This table gives calculated values, not measured ones: the outward shift of the neighbours and density of states near the Fermi level of 17 point defects in crystals that contain silicon, obtained with PBEsol in GPAW.

```
crystal	crystal structure	defect	mean outward shift of neighbours (Å)	DOS within 0.4 eV of the Fermi level (states/eV per atom)
SiGe2Sn	P3m1	Sn vacancy, cell of 35 atoms	-0.66	0.2
Si7Ge	R3	Si vacancy (site 3 of 3), cell of 31 atoms	-0.41	0.2
Si2GeC	P3m1	C vacancy, cell of 35 atoms	-0.24	0.2
Si4Ge3Sn	P3m1	Ge vacancy (next to 4 Si), cell of 31 atoms	-0.18	0.2
SiGe2C	Pmn2_1	C vacancy, cell of 31 atoms	-0.18	0.3
Ta3NbSi4C8	I-4m2	Si-on-Ta antisite (site 2 of 2), cell of 32 atoms	-0.14	0.5
SnGeSiC	P3m1	Ge-on-Sn antisite, cell of 36 atoms	-0.14	0.1
Si3Ge4Pb	P-4m2	Si-on-Ge antisite (next to 2 Pb and 2 Si), cell of 32 atoms	-0.04	0.1
W2MoSi6	Fmmm	W vacancy, cell of 26 atoms	-0.03	0.2
ZrTi3Si8	C222	Si vacancy (site 1 of 3), cell of 23 atoms	-0.02	0.5
W3Si5Ge	Fmm2	Si vacancy (next to 1 Ge, 4 Si and 5 W), cell of 26 atoms	-0.01	0.3
Si2Ge5C5	Pm	Si vacancy (3-fold site), cell of 23 atoms	0.00	0.2
Li2Ga2SiGe	P-4m2	Ge-on-Ga antisite, cell of 24 atoms	0.03	0.2
BaSrSi4	I-4m2	Si vacancy (site 1 of 2), cell of 29 atoms	0.14	0.3
MoSi2C3	P3m1	Si vacancy (site 4 of 4), cell of 47 atoms	0.17	0.3
NbSi3C4	P3m1	Si vacancy (site 1 of 3), cell of 31 atoms	0.24	0.3
Si3Ge2C	P3m1	Si-on-C antisite, cell of 24 atoms	0.35	0.1
```

The Si-on-C antisite in Si3Ge2C has the largest outward shift of the neighbours in the table, at 0.35 Å, and the Sn vacancy in SiGe2Sn the smallest, at -0.66 Å. Across these crystals, knowing the density of states near the Fermi level tells little about the outward shift of the neighbours.